Table: substitution energy and maximum atomic spin moment for platinum-doped crystals

This table holds the substitution energy and maximum atomic spin moment for 9 platinum-doped crystals. None of it is measured: the numbers were computed with PBE, using VASP.

| crystal | crystal structure | defect | substitution energy (eV) | max. spin moment of an atom (μB) |
|---|---|---|---|---|
| Co3RuSi3Ge | R3 | Pt-doped, cell of 32 atoms | 0.243 | 0.2 |
| GdPd2P2 | I4/mmm | Pt-doped, cell of 25 atoms | 0.222 | 6.7 |
| Fe3Ni20B6 | Fm-3m | Pt-doped, cell of 29 atoms | 0.064 | 3.1 |
| MnPd | CsCl type | Pt-doped, cell of 32 atoms | -0.116 | 3.9 |
| Co | fcc | Pt-doped, cell of 27 atoms | -0.137 | 1.7 |
| Ni | fcc | Pt-doped, cell of 27 atoms | -0.176 | 0.7 |
| Fe7Co | Im-3m | Pt-doped, cell of 32 atoms | -0.204 | 2.5 |
| FeNi4 | I4/m | Pt-doped, cell of 30 atoms | -0.241 | 2.8 |
| Ni23B6 | Fm-3m | Pt-doped, cell of 29 atoms | -0.311 | 0.5 |

The highest substitution energy belongs to Pt-doped Co3RuSi3Ge, with 0.243 eV, and the lowest substitution energy to Pt-doped Ni23B6, with -0.311 eV. We see no clear connection between the substitution energy and the maximum atomic spin moment in these crystals.

Keep in mind that the defects are neutral and that their energies assume atoms are exchanged with the pure elements.